### Calculated volume per atom and density for crystals with the antifluorite structure

This table collects calculated volume per atom and density for 9 crystals with the antifluorite structure. The method throughout is AM05, and the program is VASP 6.6.1. The mean atomic mass needs no calculation of this kind, since it is fixed by the formula of each crystal.

| crystal | mean atomic mass (u) | volume per atom (Å³) | density (g/cm³) |
|---|---|---|---|
| Li2S | 15 | 15.4 | 1.6 |
| Mg2Si | 26 | 21.1 | 2.0 |
| Li2O | 10 | 8.2 | 2.0 |
| K2O | 31 | 21.9 | 2.4 |
| Mg2C | 20 | 13.3 | 2.5 |
| Mg2Ge | 40 | 21.6 | 3.1 |
| Mg2Sn | 56 | 25.9 | 3.6 |
| Mg2Pb | 85 | 27.1 | 5.2 |
| Zn2Si | 53 | 16.4 | 5.4 |

The density and the mean atomic mass tend to go together here. Where the density is higher, the mean atomic mass is mostly higher as well. Li2O and Li2S show an exception. The density is higher for Li2O (2.0 g/cm³, against 1.6 g/cm³ for Li2S), yet the mean atomic mass of Li2O is lower: 10 u against 15 u. Although the atoms of Li2S are heavier than those of Li2O, Li2S has the lower density. This is because its volume per atom is larger, 15.4 Å³ compared with 8.2 Å³, which more than makes up for the heavier atoms. Among these crystals the density is highest for Zn2Si and lowest for Li2S, with values of 5.4 g/cm³ and 1.6 g/cm³. The series Mg2C 2.5 g/cm³, Mg2Si 2.0 g/cm³, Mg2Ge 3.1 g/cm³, Mg2Sn 3.6 g/cm³, Mg2Pb 5.2 g/cm³ replaces one element by the next member of its group at each step. The density does not move the same way throughout.